The table below lists the mean nearest-neighbour distance and net spin moment per atom of 10 crystals of three elements, all calculated with PBE in VASP 6.6.1.

```json
[
  {"crystal": "MnCdO3 (I4/mcm)", "mean nearest-neighbour distance (Å)": 1.993, "net moment per atom (μB)": 0.00},
  {"crystal": "MnFeCo2 (Cmm2)", "mean nearest-neighbour distance (Å)": 2.441, "net moment per atom (μB)": 1.92},
  {"crystal": "CdNiS2 (R3m)", "mean nearest-neighbour distance (Å)": 2.319, "net moment per atom (μB)": 0.30},
  {"crystal": "VCo3N (Pm-3m)", "mean nearest-neighbour distance (Å)": 2.030, "net moment per atom (μB)": 0.95},
  {"crystal": "Nd2Zn3Tl3 (Pmmm)", "mean nearest-neighbour distance (Å)": 3.214, "net moment per atom (μB)": 0.94},
  {"crystal": "Li2GdIn (Heusler)", "mean nearest-neighbour distance (Å)": 2.996, "net moment per atom (μB)": 1.77},
  {"crystal": "MnZn5O6 (P3m1)", "mean nearest-neighbour distance (Å)": 2.010, "net moment per atom (μB)": 0.41},
  {"crystal": "Ti4CrN5 (R-3m)", "mean nearest-neighbour distance (Å)": 2.107, "net moment per atom (μB)": 0.21},
  {"crystal": "Ba3Cr2O8 (R-3m)", "mean nearest-neighbour distance (Å)": 1.931, "net moment per atom (μB)": 0.15},
  {"crystal": "NbMoO4 (P2_1/c)", "mean nearest-neighbour distance (Å)": 2.046, "net moment per atom (μB)": 0.49}
]
```

The largest mean nearest-neighbour distance in the table belongs to Nd2Zn3Tl3 (3.214 Å), and the smallest to Ba3Cr2O8 (1.931 Å). On the whole, crystals with a larger net spin moment per atom also have a larger mean nearest-neighbour distance. The tendency is not without exceptions. VCo3N goes against this: its net spin moment per atom is larger than that of CdNiS2 (0.95 μB against 0.30 μB), yet its mean nearest-neighbour distance is smaller (2.030 Å against 2.319 Å). With a net spin moment per atom of 0.95 μB, VCo3N is very near Nd2Zn3Tl3 at 0.94 μB. The mean nearest-neighbour distance is another matter: 2.030 Å against 3.214 Å.